Calculated with LDA in CP2K, the outward shift of the neighbours and maximum shift of a host atom of 13 point defects in crystals that contain silicon are collected in the table below.

```
crystal   crystal structure                                                                                          defect  mean outward shift of neighbours (Å)  max. shift of a host atom (Å)
SiGe3                  P3m1                                                      Ge vacancy (site 5 of 6), cell of 31 atoms                                -0.604                            2.3
Si4Ge3Sn               P3m1                                                     Si vacancy (next to 4 Si), cell of 31 atoms                                -0.551                            1.9
Si3Sn                 P-4m2                                                     Si vacancy (next to 4 Si), cell of 31 atoms                                -0.395                            0.5
Si5Sn                  Fmm2                                                      Sn vacancy (site 1 of 2), cell of 35 atoms                                -0.358                            0.6
SiGe                   Imm2                                                      Si vacancy (site 5 of 5), cell of 31 atoms                                -0.243                            0.4
SiSnS4                P-4m2                                                      S vacancy (next to 2 Sn), cell of 23 atoms                                -0.223                            0.2
Si14GeSn              P-42m                                                      Si vacancy (site 5 of 5), cell of 31 atoms                                -0.144                            0.2
Si3Ge5                 Pmm2  Si vacancy (next to 3 Ge and 1 Si), +0.75% biaxial strain in the (100) plane, cell of 31 atoms                                -0.127                            0.2
Si3Ge                  R-3m                                                             Si-on-Ge antisite, cell of 32 atoms                                -0.079                            0.1
SnSiO4             I4_1/amd                                                             Si-on-Sn antisite, cell of 36 atoms                                -0.034                            0.3
CoNiSi4                R-3m                                                             Co-on-Ni antisite, cell of 24 atoms                                -0.026                            0.0
CoSi2              fluorite                                                                    Co vacancy, cell of 23 atoms                                -0.019                            0.0
SnGeSiC                P3m1                                                                    Sn vacancy, cell of 35 atoms                                 0.341                            0.4
```

Crystals with a larger outward shift of the neighbours mostly have a smaller maximum shift of a host atom. Compare the Sn vacancy in SnGeSiC with the Si-on-Ge antisite in Si3Ge: the outward shift of the neighbours is 0.341 Å against -0.079 Å, while the maximum shift of a host atom is 0.4 Å against 0.1 Å, so the Sn vacancy in SnGeSiC has the larger maximum shift of a host atom despite the larger outward shift of the neighbours.